The table covers 8 point defects in crystals that contain magnesium. Their maximum atomic spin moment and maximum gap near the Fermi level were obtained from calculations with PBEsol in VASP 6.6.1.

\begin{tabular}{lrrrr}
\hline
crystal & crystal structure & defect & max. spin moment of an atom (μB) & max. gap near the Fermi level (eV) \\
\hline
MgZnSn2O6 & R3 & Zn-on-Sn antisite (site 2 of 2), cell of 40 atoms & 0.18 & 1.71 \\
Mg2Zn3CdO6 & R3 & Zn vacancy, cell of 23 atoms & 0.34 & 1.37 \\
Mg3ZnSi4N8 & P1 & N vacancy (site 2 of 8), cell of 31 atoms & 0.15 & 1.72 \\
Mg3ZnO4 & R-3m & Mg vacancy (site 1 of 2), cell of 31 atoms & 0.24 & 3.19 \\
K2MgH4 & I4/mmm & 5\% O, +3.6\% biaxial strain in the (001) plane & 0.12 & 3.45 \\
Mg3NiF8 & P2/m & F vacancy (site 1 of 4), cell of 23 atoms & 1.41 & 0.75 \\
MgFe2SnO6 & R3 & Na-doped, cell of 40 atoms & 3.66 & 0.35 \\
MgSnO3 & R32 & 12.5\% Ga & 0.13 & 2.36 \\
\hline
\end{tabular}

Na-doped MgFe2SnO6 marks the upper end of the maximum atomic spin moment range with 3.66 μB, and K2MgH4 with 5% O the lower end with 0.12 μB. A larger maximum atomic spin moment mostly goes with a smaller maximum gap near the Fermi level. The trend does not hold for the Mg vacancy in Mg3ZnO4 compared with the N vacancy in Mg3ZnSi4N8. With a maximum atomic spin moment of 0.24 μB against 0.15 μB, the Mg vacancy in Mg3ZnO4 still has the larger maximum gap near the Fermi level, 3.19 eV against 1.72 eV.